### Results for crystals of three elements: elastic constant C33, formation energy and volume per atom

Listed here are the elastic constant C33, formation energy and volume per atom of 11 crystals of three elements, as obtained from PET-OMAD-S calculations run in UPET. The mean atomic mass in the table is not a result of the calculations. It follows directly from the formula.

```
crystal            C33 (GPa)  formation energy (eV/atom)  volume per atom (Å³)  mean atomic mass (u)
HfNb3N4 (P-6m2)        484.9                     -1.4688                 10.66                    64
TaWC (P3m1)            474.7                     -0.3742                 12.92                   126
VSi5C6 (P-4m2)         348.6                     -0.1363                 10.53                    22
HfMoC (R3m)            314.9                     -0.4537                 13.87                    95
Cu6AsP (P4/mmm)        195.9                      0.0202                 12.09                    61
MgAuPd6 (P4/mmm)       194.3                     -0.2647                 15.00                   107
Pb2SeS (P4/mmm)        129.8                     -0.5291                 27.11                   131
Zn6As3P (R-3m)         114.5                      0.0496                 19.37                    65
NaCu4Se3 (P4/mmm)       64.4                     -0.2943                 17.70                    64
Ge2SnPb3 (P3m1)         63.3                      0.2351                 33.62                   148
K2PdBr4 (P4/mmm)        20.0                     -1.2668                 33.07                    72
```

The highest elastic constant C33 in the table belongs to HfNb3N4, at 484.9 GPa. The lowest belongs to K2PdBr4, at 20.0 GPa. In most cases, the crystals with a larger volume per atom are those with a lower elastic constant C33.

Compare Pb2SeS with NaCu4Se3. The volume per atom of Pb2SeS is larger (27.11 Å³ against 17.70 Å³), while its elastic constant C33 is higher (129.8 GPa against 64.4 GPa), contrary to the tendency. Averaged over the 3 crystals that contain carbon, the elastic constant C33 is 379.4 GPa. The remaining crystals give a mean of 158.4 GPa.